The table lists the elastic constant C33, Debye temperature and Poisson's ratio of 14 crystals of space group I4/mcm, calculated with PET-OMat-S in UPET.

```
crystal,C33 (GPa),elastic Debye temperature (K),Poisson's ratio
CoGe2,232,395.5,0.2761
Ta2Pt,511,300.3,0.3159
AlPd3,220,294.7,0.3686
Ta2Ni,325,292.1,0.3438
Al2Pt,309,256.5,0.3942
NaGaS2,122,251.9,0.3109
In2Ni,54,198.7,0.3354
Th2Zn,98,170.3,0.3323
CoPb2,90,162.9,0.2976
Th2Cu,84,141.9,0.3760
Th2Ag,107,139.3,0.3838
GaTlTe2,53,131.9,0.2651
Tl2Pt,115,130.3,0.3593
TlSe,57,106.5,0.3302
```

Elastic constant C33 and Debye temperature mostly change together, with higher elastic constants C33 going along with higher Debye temperatures. Compare Tl2Pt and In2Ni. With 115 GPa, the elastic constant C33 of Tl2Pt is higher than the 54 GPa of In2Ni, yet its Debye temperature, 130.3 K, is lower than 198.7 K. Averaged over the 3 crystals that contain platinum, the elastic constant C33 is 312 GPa. For the remaining crystals it is 131 GPa.